We calculated the density and volume per atom of 12 crystals of space group Cmcm that contain boron with PBE in VASP 6.6.1 and give the results in the table. The mean atomic mass needs no calculation of the crystal. It is fixed by the chemical formula.

| crystal | mean atomic mass (u) | density (g/cm³) | volume per atom (Å³) |
|---|---|---|---|
| BP | 21 | 2.60 | 13.3 |
| SiB | 19 | 3.12 | 10.4 |
| TmAuB3 | 80 | 7.60 | 17.4 |
| AlB2N3 | 15 | 2.36 | 10.6 |
| Ti2BN | 30 | 4.91 | 10.2 |
| BeB | 10 | 2.24 | 7.4 |
| BN | 12 | 2.78 | 7.4 |
| Pr2B | 98 | 6.33 | 25.6 |
| B3N | 12 | 2.07 | 9.3 |
| BTe | 69 | 6.01 | 19.1 |
| Si2B3 | 18 | 3.07 | 9.6 |
| BF | 15 | 2.53 | 9.8 |

Sorting by mean atomic mass roughly sorts by density as well, in the same direction. One case against the tendency: BP has a mean atomic mass of 21 u and Si2B3 one of 18 u, but the density of BP (2.60 g/cm³) is lower than that of Si2B3 (3.07 g/cm³). Volume per atom: 13.3 Å³ for BP, 9.6 Å³ for Si2B3. This explains why BP is the less dense of the two although its atoms are heavier. Density is mass over volume, and here the volume wins. The density ranges from 2.07 g/cm³ for B3N up to 7.60 g/cm³ for TmAuB3.